Calculated values of mean nearest-neighbour distance, density, formation energy and band gap for crystals of space group R3 that contain nitrogen

Listed below are 7 crystals of space group R3 that contain nitrogen. For each, the mean nearest-neighbour distance, density, formation energy and band gap were obtained by calculation with LDA in VASP.

```
crystal   mean nearest-neighbour distance (Å)  density (g/cm³)  formation energy (eV/atom)  band gap (eV)
YAl5N6                                 1.9073            3.795                     -1.6781            3.3
Al5InN6                                1.8998            4.205                     -1.4535            3.1
ScAl5N6                                1.8935            3.391                     -1.7443            3.7
Al5GaN6                                1.8832            3.837                     -1.5858            3.9
Zr3Si3N8                               1.8022            4.869                     -1.4462            2.4
Hf3Si3N8                               1.7955            7.716                     -1.5056            2.7
Si3Ge3N8                               1.7563            4.789                     -0.8546            3.3
```

A higher density goes, as a rule, with a smaller mean nearest-neighbour distance. A counterexample is provided by YAl5N6 and ScAl5N6. The density is 3.795 g/cm³ for YAl5N6 and 3.391 g/cm³ for ScAl5N6, so that of YAl5N6 is higher. The mean nearest-neighbour distance is 1.9073 Å for YAl5N6 and 1.8935 Å for ScAl5N6, so that of YAl5N6 is larger. Of all crystals listed, YAl5N6 has the largest mean nearest-neighbour distance (1.9073 Å) and Si3Ge3N8 the smallest (1.7563 Å). With LDA, calculated band gaps generally fall below the measured values. Volumes calculated with LDA are generally a little smaller than measured ones, so that the densities come out slightly high.